I calculated the net spin moments per atom of 16 crystals of four elements with LDA (VWN), using FLEUR MaX-R8.1, and collected the results in the following table. All crystals had first been relaxed with PBE, and these structures were then used for the calculations. The column with the mean atomic mass was added from the formulas and was not an output of the calculations.

```
crystal             net moment per atom (μB)  mean atomic mass (u)
MnFe4Pd2Pt (Pmmm)                       1.95                  85.8
MnFeCo9Pt (P3m1)                        1.62                  69.7
MnCoPdPt (Pmmm)                         1.44                 103.8
MnCo4Pd2Pt (Pmmm)                       1.40                  87.3
MnNi4Pd2Pt (Pmmm)                       0.82                  87.2
LaPrAl2Si2 (Imm2)                       0.38                  65.0
Sr2LaRuO6 (R-3)                         0.30                  51.1
AlInCo2Cu2 (P-6m2)                      0.28                  64.5
CaLiVF6 (P-31c)                         0.22                  23.5
CaTiBePb2 (P4/nmm)                      0.20                 102.3
FeCoNi2B4 (Pmm2)                        0.13                  34.4
FeCoNi2B4 (Cm)                          0.11                  34.4
CoNiSiGe (P4mm)                         0.06                  54.6
ZrTi2NbO8 (P-1)                         0.00                  34.0
MgVPCl (P4/mmm)                         0.00                  35.4
Ti3Co3Si2Ge (P-6)                       0.00                  49.9
```

Splitting the table into the 5 crystals that contain platinum and the rest gave a mean net spin moment per atom of 1.45 μB for the first group and 0.15 μB for the second. Crystals with a larger net spin moment per atom tended to have a higher mean atomic mass as well. The trend was broken by CaLiVF6 and Ti3Co3Si2Ge: although the net spin moment per atom of CaLiVF6 (0.22 μB) was larger than that of Ti3Co3Si2Ge (0.00 μB), its mean atomic mass (23.5 u) was lower than that of Ti3Co3Si2Ge (49.9 u).